The following distance to the site's neighbours, change in volume per atom and substitution energy of 16 zinc-doped crystals come from calculations I ran in UPET 0.3.1 with PET-OMat-S.

```
crystal     crystal structure                      defect  mean distance to neighbours (Å)  change in volume (%)  substitution energy (eV)
Al2O3                     R-3  Zn-doped, cell of 40 atoms                            2.075                   2.5                       5.6
LiGeB4                   Pmmm  Zn-doped, cell of 24 atoms                            2.486                   2.2                       1.3
Co9S8                   Fm-3m  Zn-doped, cell of 34 atoms                            2.447                   1.5                       0.7
YAlInN3                  P3m1  Zn-doped, cell of 54 atoms                            2.309                   0.7                       2.6
Ni3Si              Cu3Au type  Zn-doped, cell of 32 atoms                            2.519                   0.7                       1.2
NiPd                     R-3m  Zn-doped, cell of 32 atoms                            2.693                   0.6                      −1.0
AlFe                CsCl type  Zn-doped, cell of 32 atoms                            2.460                   0.2                       1.1
MoN                    P6_3mc  Zn-doped, cell of 48 atoms                            2.193                   0.1                       1.8
TiTaNbAl9                Fmm2  Zn-doped, cell of 36 atoms                            2.827                   0.1                       0.4
Al5Mo                    R-3c  Zn-doped, cell of 36 atoms                            2.795                  −0.1                       0.4
TiAlCu2               Heusler  Zn-doped, cell of 32 atoms                            2.613                  −0.2                       0.5
AlGaIn2Sb4                R3m  Zn-doped, cell of 32 atoms                            2.691                  −0.4                       0.2
Al6Ag                    C2/m  Zn-doped, cell of 28 atoms                            2.854                  −0.6                       0.0
LaMgNi4                 F-43m  Zn-doped, cell of 24 atoms                            2.966                  −0.7                       0.1
Ga3InP4                  Amm2  Zn-doped, cell of 32 atoms                            2.360                  −1.7                       0.0
InBP2                   P-4m2  Zn-doped, cell of 32 atoms                            2.373                  −2.1                      −0.8
```

As a rule, a higher substitution energy goes with a larger change in volume per atom in this table, with some exceptions. Zn-doped TiAlCu2 goes against this. Its substitution energy is higher than that of Zn-doped NiPd (0.5 eV against −1.0 eV), yet its change in volume per atom is smaller (−0.2 % against 0.6 %). I find the largest value of change in volume per atom for Zn-doped Al2O3, 2.5 %, and the smallest for Zn-doped InBP2, −2.1 %. The energies below are for neutral defects, taking the pure elements as the source and sink of the exchanged atoms.